## Crystals of three elements: elastic constant C44, density and minimum optical phonon frequency

Here are 14 crystals of three elements. The elastic constant C44, density and minimum optical phonon frequency in each row come from SevenNet-0 calculations run in SevenNet 0.13.0.

| crystal | structure | C44 (GPa) | density (g/cm³) | min. optical phonon at Γ (cm⁻¹) |
|---|---|---|---|---|
| TiNb2O6 | P-3m1 | 103.26 | 5.973 | 107.7 |
| WMoN2 | P-3m1 | 101.57 | 12.414 | 74.1 |
| Ta5NbC6 | P-6 | 95.35 | 12.160 | 72.5 |
| CoWSi4 | P4/mmm | 93.65 | 6.940 | 135.0 |
| TaSi4C5 | R3m | 79.05 | 5.265 | 79.7 |
| ScFeO3 | R3c | 70.74 | 4.390 | 164.4 |
| ZrMo3N4 | P-6m2 | 58.79 | 8.405 | 45.5 |
| Ni3IrSi2 | P-3m1 | 39.84 | 10.030 | 66.7 |
| Zn4CdS5 | I-4m2 | 35.81 | 4.155 | 53.9 |
| Co3Cu4Pt | P3m1 | 30.84 | 10.681 | 28.9 |
| BeFeNi2 | P4/mmm | 25.68 | 7.396 | 109.2 |
| GaIn6Sb7 | R3m | 11.72 | 5.367 | 17.7 |
| Cd2AsBr | P3m1 | 1.88 | 4.712 | 34.3 |
| Co2IrSi6 | P-3m1 | 0.15 | 6.386 | 26.0 |

The elastic constant C44 ranges from 0.15 GPa for Co2IrSi6 up to 103.26 GPa for TiNb2O6. Crystals with a higher minimum optical phonon frequency mostly have a higher elastic constant C44 too.

WMoN2 and ScFeO3 are one counterexample. The minimum optical phonon frequency of ScFeO3 (164.4 cm⁻¹) is higher than that of WMoN2 (74.1 cm⁻¹), but the elastic constant C44 of ScFeO3 (70.74 GPa) is lower than that of WMoN2 (101.57 GPa). TiNb2O6 (minimum optical phonon frequency 107.7 cm⁻¹) and BeFeNi2 (minimum optical phonon frequency 109.2 cm⁻¹) are nearly level in minimum optical phonon frequency. In elastic constant C44 they differ clearly, 103.26 GPa against 25.68 GPa.